**Calculation of electron affinity, band gap and ionisation energy for films that contain arsenic**

Listed below are the electron affinity, band gap and ionisation energy of 12 films that contain arsenic. All values were calculated at the PBEsol level, with VASP used throughout.

```
crystal             crystal structure                    film  electron affinity (eV)  band gap (eV)  ionisation energy (eV)
PaSbAs(100)                         –  9 Å, As at the surface                    4.17            0.2                    4.36
Al2GaBSb2As2(010)                  Cm                  10.0 Å                    4.44            0.6                    5.07
Cd2Ge2As3P(110)                     –   8 Å, P at the surface                    4.49            0.6                    5.13
AlGa3As2P2(11-20)                 R3m                   9.8 Å                    4.47            0.8                    5.22
AlAs(110)                 zinc blende                  18.1 Å                    4.51            0.8                    5.35
Ga3AsN2(100)                     Imm2                   5.1 Å                    4.29            1.0                    5.25
Al3GaIn2As3P3(010)                 Cm                  12.1 Å                    4.20            1.1                    5.26
AlGa2AsP2(010)                     Cm                   7.8 Å                    4.27            1.1                    5.36
Ca2Si2As3Br3(010)                  Cm                   8.2 Å                    4.25            1.1                    5.38
AlGaSbAs(11-20)                  P3m1                   4.2 Å                    3.81            1.6                    5.38
HfCdAs2O8(100)                  I-4m2                   3.4 Å                    5.01            2.0                    6.99
NaAsF6(001)                     Fm-3m                   8.1 Å                    4.61            5.3                    9.86
```

The extremes of the band gap are given by NaAsF6(001) with 5.3 eV at the upper end and by PaSbAs(100) with 0.2 eV at the lower end. A tendency is observed for the ionisation energy to be higher where the band gap is larger. Ga3AsN2(100) goes against this: its band gap is larger than that of AlAs(110) (1.0 eV against 0.8 eV), yet its ionisation energy is lower (5.25 eV against 5.35 eV).